## Point defects in crystals that contain hafnium: change in volume per atom and distance to the site's neighbours

These are calculated values, not measured ones: change in volume per atom and distance to the site's neighbours for 6 point defects in crystals that contain hafnium, computed with BEEF-vdW using VASP.

| crystal | crystal structure | defect | change in volume (%) | mean distance to neighbours (Å) |
|---|---|---|---|---|
| Hf5Si3 | P6_3/mcm | 5% Zr | 0.219 | 3.1934 |
| HfTe2 | CdI2 type | Sc-doped, cell of 27 atoms | 0.392 | 2.9343 |
| Hf3Te2 | I4/mmm | Se-doped, cell of 25 atoms | -0.861 | 2.7880 |
| HfNi2Si2 | I4/mmm | In-doped, cell of 25 atoms | 3.545 | 2.4874 |
| Y4HfN5 | I4/m | B-doped, cell of 30 atoms | 1.958 | 2.4344 |
| HfO2 | Pca2_1 | 12.5% Y | 2.767 | 2.3104 |

The change in volume per atom and the distance to the site's neighbours tend to move in opposite directions in this table. Hf5Si3 with 5% Zr has a larger change in volume per atom than Se-doped Hf3Te2 (0.219 % vs. -0.861 %), yet the distance to the site's neighbours of Hf5Si3 with 5% Zr is larger: 3.1934 Å vs. 2.7880 Å. The extremes of the change in volume per atom are In-doped HfNi2Si2 at 3.545 % and Se-doped Hf3Te2 at -0.861 %.